**Results for point defects in crystals that contain oxygen: maximum gap near the Fermi level, maximum atomic spin moment and distance to the site's neighbours**

The table below lists the maximum gap near the Fermi level, maximum atomic spin moment and distance to the site's neighbours of 12 point defects in crystals that contain oxygen, as they were calculated with PBEsol in VASP.

```json
[
  {"crystal": "LiBO2", "crystal structure": "I-42d", "defect": "Co-doped, cell of 32 atoms", "max. gap near the Fermi level (eV)": 3.755, "max. spin moment of an atom (μB)": 2.8, "mean distance to neighbours (Å)": 1.81},
  {"crystal": "SrAs2O6", "crystal structure": "P-31m", "defect": "Ge-doped, cell of 27 atoms", "max. gap near the Fermi level (eV)": 3.541, "max. spin moment of an atom (μB)": 0.1, "mean distance to neighbours (Å)": 1.91},
  {"crystal": "ZrHf3O8", "crystal structure": "Pmm2", "defect": "Nb-doped, cell of 24 atoms", "max. gap near the Fermi level (eV)": 3.392, "max. spin moment of an atom (μB)": 0.7, "mean distance to neighbours (Å)": 2.01},
  {"crystal": "NaNO3", "crystal structure": "R-3c", "defect": "Si-doped, cell of 30 atoms", "max. gap near the Fermi level (eV)": 2.991, "max. spin moment of an atom (μB)": 0.2, "mean distance to neighbours (Å)": 1.57},
  {"crystal": "YScTa2O8", "crystal structure": "P2", "defect": "Mo-doped, cell of 24 atoms", "max. gap near the Fermi level (eV)": 2.515, "max. spin moment of an atom (μB)": 0.8, "mean distance to neighbours (Å)": 1.98},
  {"crystal": "Ba3Hf2SnO9", "crystal structure": "P4/mmm", "defect": "11.1% N", "max. gap near the Fermi level (eV)": 2.122, "max. spin moment of an atom (μB)": 0.5, "mean distance to neighbours (Å)": 2.12},
  {"crystal": "ScNbPb2O6", "crystal structure": "Amm2", "defect": "16.7% N", "max. gap near the Fermi level (eV)": 1.910, "max. spin moment of an atom (μB)": 0.5, "mean distance to neighbours (Å)": 2.14},
  {"crystal": "Mg3ZnSn2O8", "crystal structure": "R-3m", "defect": "Al-doped, cell of 28 atoms", "max. gap near the Fermi level (eV)": 1.534, "max. spin moment of an atom (μB)": 0.1, "mean distance to neighbours (Å)": 1.83},
  {"crystal": "YTaO4", "crystal structure": "P2/c", "defect": "As-doped, cell of 24 atoms", "max. gap near the Fermi level (eV)": 1.189, "max. spin moment of an atom (μB)": 0.3, "mean distance to neighbours (Å)": 2.42},
  {"crystal": "ZrO2", "crystal structure": "I4_1/amd", "defect": "P-doped, cell of 30 atoms", "max. gap near the Fermi level (eV)": 1.175, "max. spin moment of an atom (μB)": 0.3, "mean distance to neighbours (Å)": 2.51},
  {"crystal": "BiBrO", "crystal structure": "–", "defect": "Sn-doped, sheet, cell of 24 atoms", "max. gap near the Fermi level (eV)": 1.002, "max. spin moment of an atom (μB)": 0.3, "mean distance to neighbours (Å)": 2.20},
  {"crystal": "BaSnO3", "crystal structure": "cubic perovskite", "defect": "Tl-doped, cell of 40 atoms", "max. gap near the Fermi level (eV)": 0.514, "max. spin moment of an atom (μB)": 0.3, "mean distance to neighbours (Å)": 2.92}
]
```

The maximum gap near the Fermi level and the distance to the site's neighbours largely ran against each other: a larger maximum gap near the Fermi level usually came with a smaller distance to the site's neighbours. One exception was Nb-doped ZrHf3O8: its maximum gap near the Fermi level was larger than that of Al-doped Mg3ZnSn2O8 (3.392 eV against 1.534 eV), yet its distance to the site's neighbours, 2.01 Å, was larger than the 1.83 Å of Al-doped Mg3ZnSn2O8. Ge-doped SrAs2O6 and Si-doped NaNO3 also ran against the tendency. Ge-doped SrAs2O6 had the larger maximum gap near the Fermi level, 3.541 eV against 2.991 eV, but its distance to the site's neighbours was larger, 1.91 Å compared with 1.57 Å. Splitting the table into the 3 crystals that contain tin and the rest gave mean values of the maximum gap near the Fermi level of 1.390 eV and 2.386 eV, respectively. Among the crystals of the table, Co-doped LiBO2 had the largest maximum gap near the Fermi level, at 3.755 eV, and Tl-doped BaSnO3 the smallest, at 0.514 eV.